Here we compare mean nearest-neighbour distance and density for 11 crystals of space group C2/m. The values come from calculations with r2SCAN, run in VASP 6.6.1. Mean atomic mass needs no calculation. The formula alone gives it.

| crystal | mean atomic mass (u) | mean nearest-neighbour distance (Å) | density (g/cm³) |
|---|---|---|---|
| Y2C3N6 | 27 | 1.426 | 3.53 |
| Al5Ag | 40 | 2.808 | 4.16 |
| Mg2Zn2SiSnO8 | 32 | 1.900 | 5.01 |
| HfTi3Se8 | 79 | 2.523 | 5.80 |
| Cd8Se5S3 | 87 | 2.777 | 6.54 |
| Zr4Nb3N7 | 53 | 2.209 | 7.60 |
| Ni2Cu3 | 62 | 2.481 | 9.30 |
| Ag3Mo5 | 100 | 2.601 | 10.28 |
| Hf3Ti2MoN6 | 68 | 2.161 | 10.50 |
| Hf3As2 | 137 | 2.694 | 11.76 |
| Hf4CdPt | 170 | 2.922 | 13.95 |

The highest density belongs to Hf4CdPt (13.95 g/cm³). The lowest density belongs to Y2C3N6 (3.53 g/cm³). Mean atomic mass and density tend to move together. Where the mean atomic mass is higher, the density is mostly higher. Not every crystal fits. HfTi3Se8 has a higher mean atomic mass than Zr4Nb3N7 (79 u against 53 u), but a lower density (5.80 g/cm³ against 7.60 g/cm³). Although its atoms are heavier, HfTi3Se8 is less dense than Zr4Nb3N7. The reason lies in the volumes. Each atom in HfTi3Se8 takes up 22.74 Å³, each in Zr4Nb3N7 only 11.57 Å³. Dividing mean atomic mass by volume per atom gives the density. A mean density of 10.50 g/cm³ holds for the 4 crystals that contain hafnium. The remaining crystals average 6.63 g/cm³.